**Point defects in crystals that contain silicon: computed outward shift of the neighbours, defect formation energy, gap between filled and empty levels and maximum shift of a host atom**

The table below lists the outward shift of the neighbours, defect formation energy, gap between filled and empty levels and maximum shift of a host atom of 9 point defects in crystals that contain silicon, all calculated with PBEsol in GPAW.

| crystal | crystal structure | defect | mean outward shift of neighbours (Å) | defect formation energy (eV) | gap between filled and empty levels (eV) | max. shift of a host atom (Å) |
|---|---|---|---|---|---|---|
| Si6Ge5C | Cm | Si vacancy (site 3 of 4), cell of 35 atoms | -0.4 | 1.583 | 0.00 | 0.5 |
| Si9Ge | Cm | Si vacancy (site 9 of 9), cell of 29 atoms | -0.3 | 3.146 | 0.00 | 0.5 |
| SiC | wurtzite | C vacancy, cell of 47 atoms | 0.0 | 4.307 | 0.00 | 0.1 |
| SiGe3 | C2/m | Si-on-Ge antisite (next to 2 Ge and 2 Si), cell of 32 atoms | 0.0 | 0.037 | 0.31 | 0.0 |
| Si5Ge3 | Cmm2 | Si-on-Ge antisite (next to 1 Ge and 3 Si), cell of 32 atoms | 0.0 | -0.052 | 0.34 | 0.0 |
| Si4Ge7Sn | P3m1 | Si-on-Ge antisite (site 4 of 7), cell of 48 atoms | 0.0 | 0.020 | 0.00 | 0.0 |
| Si5Ge2 | Cm | Ge-on-Si antisite (site 9 of 10), cell of 28 atoms | 0.0 | -0.032 | 0.40 | 0.0 |
| Si7Ge3 | Imm2 | Ge-on-Si antisite (site 4 of 4), cell of 30 atoms | 0.0 | -0.057 | 0.48 | 0.0 |
| TiSi2GeO8 | Immm | Ti-on-Si antisite, cell of 36 atoms | 0.1 | -0.842 | 1.54 | 0.1 |

On the whole, a higher defect formation energy goes with a smaller gap between filled and empty levels in this table. The Si-on-Ge antisite in SiGe3 and the Si-on-Ge antisite in Si4Ge7Sn run against this tendency: the defect formation energy of the Si-on-Ge antisite in SiGe3 is higher (0.037 eV against 0.020 eV), yet its gap between filled and empty levels is larger (0.31 eV against 0.00 eV).

Energies of the defects are given for atoms exchanged with the pure elements, and the defects themselves are neutral.